The table lists volume per atom, density of states at the Fermi level and minimum optical phonon frequency for 16 crystals of two elements. All values were calculated with PBE in VASP 6.6.1.

```
crystal     structure  volume per atom (Å³)  DOS at the Fermi level (states/eV per atom)  min. optical phonon at Γ (cm⁻¹)
PtBi4          P4/nbm                  29.0                                         0.46                             40.8
GeSn             R-3m                  30.3                                         0.18                             41.7
MgCd3        P6_3/mmc                  21.9                                         0.32                             51.5
Ag2F        CdI2 type                  15.5                                         0.13                             77.4
MnSe        NiAs type                  19.2                                         0.55                             81.8
TaZn2     cubic Laves                  15.0                                         0.39                             90.0
AlAg             Pmmn                  16.8                                         0.23                             90.5
ZrZn2     cubic Laves                  16.9                                         1.60                             97.6
Cu2Ru    antifluorite                  15.8                                         0.54                            163.8
Si3C            P-4m2                  14.9                                         0.11                            188.5
CoB              Cmcm                   7.8                                         0.35                            190.8
AlB2           P6/mmm                   8.6                                         0.12                            286.2
VC           P6_3/mmc                  10.6                                         0.72                            322.9
MgB2           P6/mmm                   9.6                                         0.24                            335.2
WN            WC type                  10.4                                         0.52                            448.3
MoN           WC type                  10.2                                         0.55                            477.3
```

Minimum optical phonon frequency and density of states at the Fermi level do not follow each other in any clear way in this set. The highest density of states at the Fermi level belongs to ZrZn2 (1.60 states/eV per atom). The lowest density of states at the Fermi level belongs to Si3C (0.11 states/eV per atom). Measured volumes are usually slightly smaller than those from PBE. This makes the calculated densities slightly too low.